Table of band gaps for crystals that contain yttrium

The table below gives the band gaps of 9 crystals that contain yttrium, calculated with PBEsol in ABINIT 10.8.3. The column of mean atomic mass follows directly from each formula rather than from the calculations.

| crystal | mean atomic mass (u) | band gap (eV) |
|---|---|---|
| YAuO2 (P6_3/mmc) | 79.47 | 2.6 |
| Y5GaN6 (P-6m2) | 49.86 | 1.0 |
| YTi3N (Pm-3m) | 49.30 | 0.0 |
| YCoS3 (cubic perovskite) | 48.80 | 0.0 |
| LuYAl2O6 (R32) | 41.38 | 5.3 |
| LaYAl2O6 (I-42m) | 37.78 | 3.6 |
| YB2 (P6/mmm) | 36.84 | 0.0 |
| YAl7N8 (Cmmm) | 24.36 | 3.1 |
| YB12 (Fm-3m) | 16.82 | 0.0 |

Averaged over the 3 crystals that contain aluminium, the band gap is 4.0 eV. For the others the mean is 0.6 eV. In this table the mean atomic mass and the band gap show no clear relation.

Measured band gaps are usually larger than those calculated with PBEsol.